# Films that contain sulfur, ionisation energy, band gap and electron affinity

The table lists ionisation energy, band gap and electron affinity for 6 films that contain sulfur, all calculated with rVV10 in Quantum ESPRESSO. Before these runs the structures were relaxed with a different method, PBEsol.

```json
[
  {"crystal": "Cd2SeS(11-20)", "crystal structure": "P3m1", "film": "8.4 Å", "ionisation energy (eV)": 6.04, "band gap (eV)": 1.59, "electron affinity (eV)": 4.450},
  {"crystal": "SnPbSeS(11-20)", "crystal structure": "R3m", "film": "10.5 Å", "ionisation energy (eV)": 4.44, "band gap (eV)": 0.40, "electron affinity (eV)": 4.042},
  {"crystal": "Al2CS(11-20)", "crystal structure": "R3m", "film": "6.9 Å", "ionisation energy (eV)": 4.97, "band gap (eV)": 1.16, "electron affinity (eV)": 3.815},
  {"crystal": "K4TeC4S3N4(010)", "crystal structure": "–", "film": "13 Å, Te at the surface", "ionisation energy (eV)": 5.61, "band gap (eV)": 3.48, "electron affinity (eV)": 2.133},
  {"crystal": "Sb2TeSeS(010)", "crystal structure": "P2_1/m", "film": "4.1 Å", "ionisation energy (eV)": 5.32, "band gap (eV)": 1.61, "electron affinity (eV)": 3.711},
  {"crystal": "KCSN(010)", "crystal structure": "–", "film": "13 Å, S at the surface", "ionisation energy (eV)": 6.02, "band gap (eV)": 4.01, "electron affinity (eV)": 2.006}
]
```

The band gap broadly runs against the electron affinity: a larger electron affinity usually comes with a smaller band gap. The trend fails for Cd2SeS(11-20) and SnPbSeS(11-20). Although the electron affinity of Cd2SeS(11-20) is larger (4.450 eV, against 4.042 eV), its band gap is larger, at 1.59 eV against 0.40 eV. Averaged over the 3 crystals that contain selenium, the band gap is 1.20 eV. The remaining crystals average 2.88 eV.